## Crystals of space group I-4: elastic constant C44, lattice parameter a and formation energy

For 7 crystals of space group I-4 we computed the elastic constant C44, lattice parameter a and formation energy at the SevenNet-0+D3(BJ) level in SevenNet 0.13.0. The results are given in the following table.

\begin{tabular}{lrrr}
\hline
crystal & C44 (GPa) & a (Å) & formation energy (eV/atom) \\
\hline
ZrHfSiGeO8 & 79.16 & 4.815 & -2.933 \\
ZrHfGe2O8 & 70.95 & 4.886 & -2.679 \\
YNbSi2O8 & 66.87 & 4.756 & -2.913 \\
ZrHfTiGeO8 & 50.35 & 4.922 & -3.006 \\
BSbO4 & 25.83 & 4.726 & -1.678 \\
In2HgS4 & 20.38 & 5.667 & -0.534 \\
Li2GePbTe4 & 2.74 & 6.314 & -0.425 \\
\hline
\end{tabular}

On the whole, the formation energy goes down as the elastic constant C44 goes up: where the elastic constant C44 is higher, the formation energy is mostly lower. For ZrHfGe2O8 against ZrHfTiGeO8 it works the other way: the higher elastic constant C44 belongs to ZrHfGe2O8 (70.95 GPa against 50.35 GPa), but the formation energy of ZrHfGe2O8 is higher (−2.679 eV/atom against −3.006 eV/atom). Whether all of these crystals can be made is not something these calculations show, and a few exist only on paper.